## Density, lattice parameter a, density of states near the Fermi level and Fermi velocity of selected crystals with the bcc structure

The table below lists density, lattice parameter a, density of states near the Fermi level and Fermi velocity for 8 crystals with the bcc structure, calculated with PBE+rVV10L in VASP 6.6.1.

```
crystal	density (g/cm³)	a (Å)	DOS within 0.2 eV of the Fermi level (states/eV per atom)	mean Fermi velocity (×10⁵ m/s)
Ti	4.67	3.24	2.273	3.00
Nb	8.48	3.31	1.555	5.49
Mo	10.17	3.15	0.628	7.88
Ag	10.20	3.28	0.286	13.64
Pd	11.64	3.12	1.312	4.66
Ta	16.56	3.31	1.338	5.94
Au	18.53	3.28	0.289	13.84
W	19.02	3.18	0.449	7.98
```

Sorted by Fermi velocity, the lattice parameter a values are scattered without a clear pattern.